The table below lists effective electron mass and effective hole mass for 9 crystals that contain silicon, all calculated with MS2 in VASP.

```
crystal      structure  electron mass (mₑ)  hole mass (mₑ)
Hf3Si3N8            R3                 1.0           1.570
ZrSi2GeO8         C2/m                 0.9           1.510
Si5SnN8             Pm                 0.5           1.312
Zr3Si5C8           P-4                 0.5           0.845
Si3N4           P6_3/m                 0.5           1.007
SiSn3O8           P3m1                 0.4           3.080
Si5GeSnC5           R3                 0.4           0.607
SiC        zinc blende                 0.3           0.500
Si3GeSn2          Imm2                 0.2           0.153
```

If you compare crystals two at a time, the one with the larger effective electron mass mostly also has the larger effective hole mass. Look at Si5SnN8 and SiSn3O8 to see that the rule is not strict: Si5SnN8 has a larger effective electron mass (0.5 mₑ against 0.4 mₑ), but a smaller effective hole mass (1.312 mₑ against 3.080 mₑ). Looking at the effective electron mass, Hf3Si3N8 sits at the top with 1.0 mₑ, while Si3GeSn2 is at the bottom with 0.2 mₑ.